For 12 point defects in crystals that contain zinc, the substitution energy and distance to the site's neighbours were calculated with MACE-MPA-0 in MACE and are given in the table.

| crystal | crystal structure | defect | substitution energy (eV) | mean distance to neighbours (Å) |
|---|---|---|---|---|
| Mg2Zn3O5 | R3m | N-doped, cell of 30 atoms | 4.50 | 1.9678 |
| ZnAl2O4 | spinel | Sb-doped, cell of 28 atoms | 4.22 | 2.1406 |
| Zn2Al3InO8 | Cm | Cu-doped, cell of 28 atoms | 2.41 | 1.9928 |
| Mg3Zn3Se5O | R3 | In-doped, cell of 24 atoms | 1.84 | 2.2389 |
| ZnS | wurtzite | P-doped, cell of 36 atoms | 1.60 | 2.2885 |
| Cu2ZnSnSe4 | I-42m | Pt-doped, cell of 32 atoms | 1.41 | 2.4769 |
| MnZn | CsCl type | Cd-doped, cell of 32 atoms | 0.78 | 2.7083 |
| ZnSnAs2 | I-42d | Ge-doped, cell of 32 atoms | 0.69 | 2.5544 |
| MgZnCd4Te6 | Cm | Al-doped, cell of 36 atoms | 0.52 | 2.6935 |
| TiZnGa2 | P4/mmm | Mg-doped, cell of 32 atoms | 0.32 | 2.8188 |
| ZnIn2SnAs4 | I-42m | P-doped, cell of 32 atoms | 0.01 | 2.5463 |
| CaZn2P2 | P-3m1 | Se-doped, cell of 30 atoms | -0.47 | 2.6806 |

A substitution energy of 4.50 eV is calculated for N-doped Mg2Zn3O5, the highest value in the table. The lowest, -0.47 eV, belongs to Se-doped CaZn2P2. Where the distance to the site's neighbours is larger, the substitution energy is usually lower.

Cd-doped MnZn does not follow this tendency. Compared with P-doped ZnIn2SnAs4, it has the larger distance to the site's neighbours (2.7083 Å against 2.5463 Å), but the higher substitution energy (0.78 eV against 0.01 eV). Averaged over the 4 crystals that contain oxygen, the substitution energy is 3.24 eV. Over the other crystals it is 0.61 eV. For N-doped Mg2Zn3O5 and Cu-doped Zn2Al3InO8, the distance to the site's neighbours is almost the same (1.9678 Å, 1.9928 Å), whereas the substitution energy is clearly different (4.50 eV, 2.41 eV). All defects are taken as neutral. Their energies are given for atoms exchanged with the pure elements.